Elastic constant C12 and entropy at 298 K for a set of crystals of three elements

Calculated elastic constant C12 and entropy at 298 K are tabulated for 15 crystals of three elements. Calculations were done with PBEsol in VASP 6.6.1.

```json
[
  {"crystal": "CdPb3Te4", "structure": "R-3m", "C12 (GPa)": 33.71, "entropy at 298 K (J/(K·mol of atoms))": 53.8},
  {"crystal": "CdHg2S3", "structure": "I-4m2", "C12 (GPa)": 38.74, "entropy at 298 K (J/(K·mol of atoms))": 41.2},
  {"crystal": "InAgS2", "structure": "I-42d", "C12 (GPa)": 57.15, "entropy at 298 K (J/(K·mol of atoms))": 37.6},
  {"crystal": "Ga2SbP", "structure": "I-42d", "C12 (GPa)": 46.40, "entropy at 298 K (J/(K·mol of atoms))": 32.7},
  {"crystal": "LaIr2Si2", "structure": "I4/mmm", "C12 (GPa)": 139.30, "entropy at 298 K (J/(K·mol of atoms))": 29.8},
  {"crystal": "Al3SbAs2", "structure": "I-4m2", "C12 (GPa)": 27.54, "entropy at 298 K (J/(K·mol of atoms))": 29.7},
  {"crystal": "NaFeAs", "structure": "P4/nmm", "C12 (GPa)": 39.86, "entropy at 298 K (J/(K·mol of atoms))": 29.4},
  {"crystal": "LaRu3B2", "structure": "P6/mmm", "C12 (GPa)": 175.35, "entropy at 298 K (J/(K·mol of atoms))": 27.7},
  {"crystal": "AlPS4", "structure": "I-4", "C12 (GPa)": 1.11, "entropy at 298 K (J/(K·mol of atoms))": 25.0},
  {"crystal": "LiGaSi", "structure": "half-Heusler", "C12 (GPa)": 34.09, "entropy at 298 K (J/(K·mol of atoms))": 24.7},
  {"crystal": "ZrTaN2", "structure": "P-3m1", "C12 (GPa)": 144.77, "entropy at 298 K (J/(K·mol of atoms))": 20.4},
  {"crystal": "Zr2TiN3", "structure": "I4/mmm", "C12 (GPa)": 215.58, "entropy at 298 K (J/(K·mol of atoms))": 18.7},
  {"crystal": "Ba2RuH6", "structure": "Fm-3m", "C12 (GPa)": 25.99, "entropy at 298 K (J/(K·mol of atoms))": 16.6},
  {"crystal": "InB3P4", "structure": "P-4m2", "C12 (GPa)": 66.93, "entropy at 298 K (J/(K·mol of atoms))": 16.5},
  {"crystal": "TiSiN2", "structure": "R-3m", "C12 (GPa)": 137.61, "entropy at 298 K (J/(K·mol of atoms))": 11.3}
]
```

Zr2TiN3 has the highest elastic constant C12 in the table, at 215.58 GPa. AlPS4 has the lowest, at 1.11 GPa. Knowing the elastic constant C12 of a crystal here says little about its entropy at 298 K. Averaged over the 3 crystals that contain nitrogen, the elastic constant C12 is 165.99 GPa. Over the remaining crystals it is 57.18 GPa.